For 14 lutetium-doped crystals, the density of states near the Fermi level and distance to the site's neighbours given below were obtained from PBEsol calculations carried out in VASP.

| crystal | crystal structure | defect | DOS within 0.4 eV of the Fermi level (states/eV per atom) | mean distance to neighbours (Å) |
|---|---|---|---|---|
| YB6 | Pm-3m | Lu-doped, cell of 56 atoms | 0.1 | 3.003 |
| TaSi4C5 | P3m1 | Lu-doped, cell of 40 atoms | 0.2 | 2.182 |
| YMg2B6 | Cmmm | Lu-doped, cell of 36 atoms | 0.2 | 2.566 |
| YTaBe2Si2 | P-3m1 | Lu-doped, cell of 24 atoms | 0.2 | 2.926 |
| SrCu4As2 | R-3m | Lu-doped, cell of 28 atoms | 0.2 | 3.183 |
| LaRh2B2C | I4/mmm | Lu-doped, cell of 30 atoms | 0.4 | 2.587 |
| TiN | rock salt | Lu-doped, cell of 32 atoms | 0.4 | 2.195 |
| ZrAl3 | Cu3Au type | Lu-doped, cell of 32 atoms | 0.4 | 2.895 |
| Na3Hg | I4/mmm | Lu-doped, cell of 32 atoms | 0.5 | 3.226 |
| IrO2 | P4_2/mnm | Lu-doped, cell of 24 atoms | 0.5 | 2.115 |
| ScCo2Sn | Heusler | Lu-doped, cell of 32 atoms | 0.6 | 2.691 |
| ScCd3 | P6_3/mmc | Lu-doped, cell of 24 atoms | 0.6 | 3.115 |
| CeMo2Si2C | Cmmm | Lu-doped, +1% biaxial strain in the (110) plane, cell of 24 atoms | 0.9 | 2.586 |
| La3Al | Cu3Au type | Lu-doped, cell of 32 atoms | 1.1 | 3.400 |

The distance to the site's neighbours ranges from 2.115 Å for Lu-doped IrO2 to 3.400 Å for Lu-doped La3Al. A comparison of the density of states near the Fermi level and distance to the site's neighbours columns reveals no consistent trend.